Distance to the site's neighbours and substitution energy across nitrogen-doped crystals that contain oxygen, computed values

The table below lists the distance to the site's neighbours and substitution energy of 6 nitrogen-doped crystals that contain oxygen, all calculated with PBE in GPAW 26.7.0.

| crystal | crystal structure | defect | mean distance to neighbours (Å) | substitution energy (eV) |
|---|---|---|---|---|
| Mg3ZnO4 | Pm-3m | N-doped, cell of 32 atoms | 2.143 | 5.99 |
| ZrO2 | Ccce | N-doped, −3.6% biaxial strain in the (110) plane, cell of 24 atoms | 2.426 | 5.58 |
| Y2SiGeO7 | Cm | N-doped, cell of 33 atoms | 1.735 | 5.15 |
| W3MoO12 | Amm2 | N-doped, cell of 32 atoms | 1.708 | 4.60 |
| GeO2 | P4_2/mnm | N-doped, cell of 24 atoms | 1.942 | 4.26 |
| KO | P-62m | N-doped, cell of 36 atoms | 1.404 | 3.19 |

The substitution energy and the distance to the site's neighbours broadly move together here. Where the substitution energy is higher, the distance to the site's neighbours is mostly larger too. Compare N-doped Mg3ZnO4 with N-doped ZrO2. Although N-doped Mg3ZnO4 has a higher substitution energy (5.99 eV versus 5.58 eV), its distance to the site's neighbours is smaller (2.143 Å versus 2.426 Å). The distance to the site's neighbours spans the range from 1.404 Å for N-doped KO to 2.426 Å for N-doped ZrO2.

These are neutral defects. Their energies are taken relative to the pure elements, with which atoms are exchanged.